**Table of density of states near the Fermi level, net spin moment per atom and work function for films that contain iron**

The table lists the density of states near the Fermi level, net spin moment per atom and work function of 12 films that contain iron. All values come from calculations with r2SCAN in the unnamed plane-wave code. The calculations use crystal structures relaxed beforehand with another method, PBE.

```
crystal       crystal structure                     film  DOS within 0.2 eV of the Fermi level (states/eV per atom)  net moment per atom (μB)  work function (eV)
MnFeB8(110)                P2/m                    5.0 Å                                                      0.142                     0.077                5.09
FeCu4(10-11)               R-3m                    8.8 Å                                                      0.455                     0.578                4.47
Fe3CoB2(110)               Fmm2                    7.2 Å                                                      0.524                     1.470                4.07
FeMoAs2(100)             Pmn2_1                   10.0 Å                                                      0.525                     0.673                4.54
FeCo3B2(110)               Fmm2                    7.3 Å                                                      0.534                     1.133                4.48
Fe2CoPd(110)             P4/mmm                    7.8 Å                                                      0.633                     2.082                4.62
Fe2CoNi(100)               Imm2                    3.7 Å                                                      0.670                     2.212                4.06
Fe2Ni(001)               I4/mmm                   16.6 Å                                                      0.718                     2.131                4.70
Fe3Si(110)                Fm-3m                    5.9 Å                                                      0.718                     1.874                4.71
Fe2CoPt(010)               Immm                    6.4 Å                                                      0.719                     2.114                4.89
FeNi(001)                     –   9 Å, Fe at the surface                                                      0.801                     1.857                4.12
Fe2Co5(0001)                  –  14 Å, Fe at the surface                                                      0.959                     2.086                4.86
```

The table places Fe2CoNi(100) at the top in net spin moment per atom with 2.212 μB and MnFeB8(110) at the bottom with 0.077 μB. Crystals with a higher density of states near the Fermi level tend to have a larger net spin moment per atom as well, though not in every case. FeNi(001) runs against this trend. Its density of states near the Fermi level is higher than that of Fe2CoNi(100) (0.801 states/eV per atom against 0.670 states/eV per atom), yet its net spin moment per atom is smaller (1.857 μB against 2.212 μB). A further exception involves Fe2Co5(0001) and Fe2Ni(001): Fe2Co5(0001) has the higher density of states near the Fermi level (0.959 states/eV per atom against 0.718 states/eV per atom), yet its net spin moment per atom of 2.086 μB is smaller than the 2.131 μB of Fe2Ni(001).